Crystals that contain magnesium: minimum direct gaps

We report calculated minimum direct gaps for 9 crystals that contain magnesium. Calculations used HSEsol in VASP. The calculations used structures relaxed at the PBEsol level. Mean atomic masses are derived from the formulae and do not result from the calculations.

| crystal | structure | minimum direct gap (eV) | mean atomic mass (u) |
|---|---|---|---|
| MgZn3Te4 | Cm | 2.145 | 91.4 |
| BaMg2P2 | P-3m1 | 2.460 | 49.6 |
| Mg2CrSO8 | Amm2 | 3.809 | 21.7 |
| Mg3As2 | P-3m1 | 1.647 | 44.6 |
| MgCd5Se3S3 | Pm | 1.930 | 76.6 |
| KMgBi | P4/nmm | 1.002 | 90.8 |
| Mg3SeS2 | I-4m2 | 3.909 | 36.0 |
| MgZn3SeS3 | P3m1 | 2.921 | 49.4 |
| Mg4TeSe2S | Pm | 2.812 | 51.9 |

The minimum direct gap of Mg3SeS2, 3.909 eV, is the maximum of the set. The minimum, 1.002 eV, belongs to KMgBi. In most cases the mean atomic mass is lower where the minimum direct gap is larger. Compared with Mg3As2, Mg4TeSe2S has a larger minimum direct gap (2.812 eV against 1.647 eV), while its mean atomic mass is higher (51.9 u against 44.6 u).